Below are calculated maximum zone-centre phonon frequency without LO shift and formation energy for 13 crystals that contain ruthenium. The calculations used PET-OMat-S and ran in UPET.

| crystal | structure | max. phonon at Γ, no LO shift (cm⁻¹) | formation energy (eV/atom) |
|---|---|---|---|
| Ti2RuMo | Heusler | 258 | -0.38 |
| CeRu2Si2 | I4/mmm | 382 | -0.86 |
| NiRuSiGe | P2_1/m | 404 | -0.38 |
| AlNiRhRu | F-43m | 313 | -0.32 |
| Al8Ag2PtRu | C2 | 318 | -0.23 |
| Ru2W | P-3m1 | 206 | 0.23 |
| NiRuSi3 | I4mm | 417 | -0.23 |
| TaRuN2 | P-6 | 711 | -0.20 |
| AlGaRu2 | Heusler | 303 | -0.44 |
| Fe2Ni3Ru3 | Pmmm | 249 | 0.10 |
| Ru2WN3 | P-6m2 | 651 | 0.33 |
| Nb3Ru3Si2GeSn | Pm | 433 | -0.26 |
| KMnRuAs2 | I-4m2 | 268 | -0.38 |

There is no obvious pattern between the maximum zone-centre phonon frequency without LO shift and the formation energy in these data. One caution applies. Some of these crystals exist only on paper, and calculations like these do not reveal which ones can be made.